I calculated the transverse speed of sound, Poisson's ratio and density of states near the Fermi level of 7 crystals that contain oxygen with r2SCAN. The program used was VASP 6.6.1. The results are collected in the table.

| crystal | structure | transverse speed of sound (km/s) | Poisson's ratio | DOS within 0.2 eV of the Fermi level (states/eV per atom) |
|---|---|---|---|---|
| CaMoO3 | cubic perovskite | 3.765 | 0.35 | 0.4 |
| RuWO4 | Cmmm | 3.449 | 0.33 | 0.4 |
| Sr2CuO3 | Immm | 3.337 | 0.26 | 0.1 |
| BaWO3 | cubic perovskite | 3.291 | 0.29 | 0.3 |
| SrPbO3 | cubic perovskite | 3.014 | 0.27 | 0.1 |
| CuO | rock salt | 2.399 | 0.41 | 0.7 |
| CuO | P4_2/mmc | 1.918 | 0.43 | 0.6 |

In most cases, a higher density of states near the Fermi level goes with a higher Poisson's ratio. Comparing CuO (rock salt) and CuO (P4_2/mmc) shows an exception. The density of states near the Fermi level is higher for CuO (rock salt) (0.7 states/eV per atom) than for CuO (P4_2/mmc) (0.6 states/eV per atom). The Poisson's ratio, however, is lower for CuO (rock salt) (0.41) than for CuO (P4_2/mmc) (0.43).